The following table presents the density of states near the Fermi level and volume per atom of 18 crystals of space group I-4m2 that contain germanium, as calculated with PBEsol using VASP 6.6.1.

| crystal | DOS within 0.2 eV of the Fermi level (states/eV per atom) | volume per atom (Å³) |
|---|---|---|
| Si5GeC4 | 0.1 | 11.9 |
| Si5Ge2C3 | 0.2 | 13.8 |
| Si2GeSnC2 | 0.2 | 15.3 |
| GdFeCoGe2 | 0.6 | 15.5 |
| Si4Ge2PbC3 | 0.1 | 15.6 |
| WMoGe | 0.7 | 16.7 |
| LaCoCuGe2 | 0.7 | 17.2 |
| Ge4C | 0.1 | 17.9 |
| GaGe | 0.4 | 18.1 |
| GaGeSbS4 | 0.1 | 20.7 |
| In2GeS4 | 0.2 | 21.0 |
| Ge2Sn3C | 0.2 | 23.8 |
| Ge5Sn | 0.0 | 24.7 |
| Ge2Pb3C | 0.3 | 26.8 |
| InGeSbTe4 | 0.4 | 30.1 |
| Ge5Sn2Pb3 | 0.1 | 30.4 |
| Ge3SnPb2 | 0.1 | 30.6 |
| GePb2 | 0.3 | 34.9 |

The values given here reveal no systematic dependence of the volume per atom on the density of states near the Fermi level. Among the crystals in the table, 4 contain silicon. Their mean volume per atom is 14.2 Å³, compared with 23.5 Å³ for the remainder. Of all the entries, GePb2 shows the largest volume per atom (34.9 Å³), while Si5GeC4 shows the smallest volume per atom (11.9 Å³).